### Density of states near the Fermi level and volume per atom of crystals of three elements

The density of states near the Fermi level and volume per atom of 9 crystals of three elements were computed with revPBE in SIESTA. The table collects the results. Mean atomic masses are taken from the formulas, not from the calculations.

\begin{tabular}{lrrrr}
\hline
crystal & structure & DOS within 0.2 eV of the Fermi level (states/eV per atom) & mean atomic mass (u) & volume per atom (Å³) \\
\hline
TaCr3Si4 & R3 & 0.91 & 56.2 & 13.327 \\
V4HCl & P-1 & 0.76 & 40.0 & 12.448 \\
Cr4MoN5 & P-6m2 & 0.74 & 37.4 & 8.639 \\
TaWO4 & Cmmm & 0.51 & 71.5 & 11.754 \\
TiVGe4 & F222 & 0.48 & 64.9 & 16.062 \\
Zn2PbAs & Pm & 0.41 & 103.2 & 22.623 \\
TaSiC2 & P6\_3mc & 0.36 & 58.3 & 12.608 \\
InAu6Sn & P4/mmm & 0.33 & 176.9 & 19.815 \\
TaNbN2 & Pmm2 & 0.05 & 75.5 & 11.070 \\
\hline
\end{tabular}

At 0.91 states/eV per atom, the density of states near the Fermi level of TaCr3Si4 is the highest in the set. The density of states near the Fermi level of TaNbN2 is the lowest, at 0.05 states/eV per atom. Where the density of states near the Fermi level is higher, the mean atomic mass is usually lower. TaCr3Si4 and Cr4MoN5 go against this tendency. The density of states near the Fermi level of TaCr3Si4 is higher (0.91 states/eV per atom against 0.74 states/eV per atom), yet its mean atomic mass is higher (56.2 u against 37.4 u).